### Films with (110) faces: electron affinity, minimum direct gap and ionisation energy

The table below lists the electron affinity, minimum direct gap and ionisation energy of 11 films with (110) faces, all calculated with HSE06@PBE in GPAW. The structures themselves come from an earlier relaxation with PBEsol.

```
crystal         crystal structure                     film  electron affinity (eV)  minimum direct gap (eV)  ionisation energy (eV)
ZnSnP2(110)                 I-42d                    7.9 Å                     4.3                    1.780                   5.597
Rb2Na3I5(110)                   –  11 Å, Rb at the surface                     1.0                    4.010                   5.025
SiC(110)              zinc blende         12.3 Å, H-capped                     2.9                    2.762                   5.685
HfSnS4(110)                  Imma                    7.7 Å                     4.9                    1.816                   6.746
Mg2As2O7(110)                C2/m                   10.2 Å                     3.6                    5.457                   9.069
AlN(110)              zinc blende                   10.8 Å                     2.7                    4.067                   6.541
Cs2InAgF6(110)              Fm-3m                    9.6 Å                     3.4                    4.217                   7.654
LiCl(110)               rock salt                    5.4 Å                     1.5                    5.887                   7.330
SnC(110)              zinc blende          5.3 Å, H-capped                     2.1                    3.326                   5.155
GaAlAs2(110)               Pmn2_1                    7.2 Å                     3.6                    1.359                   4.680
CdTe(110)             zinc blende                    4.6 Å                     3.1                    2.701                   5.757
```

Looking at minimum direct gap alone, LiCl(110) leads with 5.887 eV, and GaAlAs2(110) trails with 1.359 eV. As a rule, minimum direct gap and ionisation energy rise together in this table. Rb2Na3I5(110) and HfSnS4(110) go against this tendency. Rb2Na3I5(110) has the larger minimum direct gap (4.010 eV against 1.816 eV), yet its ionisation energy is lower than that of HfSnS4(110): 5.025 eV compared with 6.746 eV. Also at odds with the tendency are SnC(110) and CdTe(110). Of the two, SnC(110) has the larger minimum direct gap, at 3.326 eV against 2.701 eV for CdTe(110), and yet its ionisation energy of 5.155 eV is lower than the 5.757 eV of CdTe(110). The 3 crystals that contain tin have a mean minimum direct gap of 2.307 eV, the others one of 3.808 eV.